For 10 crystals that contain indium, the mean nearest-neighbour distance, formation energy and minimum direct gap were calculated with PBE using VASP and are given below. Unlike the other columns, the mean atomic mass comes directly from the formula, not from the calculations.

| crystal | mean atomic mass (u) | mean nearest-neighbour distance (Å) | formation energy (eV/atom) | minimum direct gap (eV) |
|---|---|---|---|---|
| YInBN3 (I4mm) | 42.8 | 1.68 | 0.071 | 0.220 |
| VInO4 (Cmmm) | 38.3 | 1.93 | -1.856 | 0.573 |
| Ga5InN6 (Cm) | 45.6 | 1.98 | -0.341 | 1.089 |
| Ga3InN4 (R3m) | 47.5 | 1.98 | -0.264 | 0.452 |
| CaZrIn2O6 (R32) | 45.7 | 2.08 | -2.198 | 2.671 |
| ScInN2 (Pna2_1) | 46.9 | 2.13 | -0.776 | 2.127 |
| Sc6InN7 (Immm) | 34.5 | 2.25 | -1.577 | 0.507 |
| Ga3InAsP3 (P3m1) | 61.5 | 2.43 | -0.321 | 0.558 |
| Na3In2Cl5 (C2/m) | 47.6 | 2.87 | -1.413 | 3.008 |
| Li2AlInI6 (Fm-3m) | 91.7 | 3.11 | -0.644 | 1.480 |

Crystals with a larger mean nearest-neighbour distance tend to have a higher mean atomic mass as well. The trend does not hold for Sc6InN7 and Ga3InN4. Although the mean nearest-neighbour distance of Sc6InN7 is larger (2.25 Å versus 1.98 Å), its mean atomic mass, 34.5 u, is lower than that of Ga3InN4, 47.5 u. At the extremes of mean nearest-neighbour distance lie Li2AlInI6, with 3.11 Å, and YInBN3, with 1.68 Å.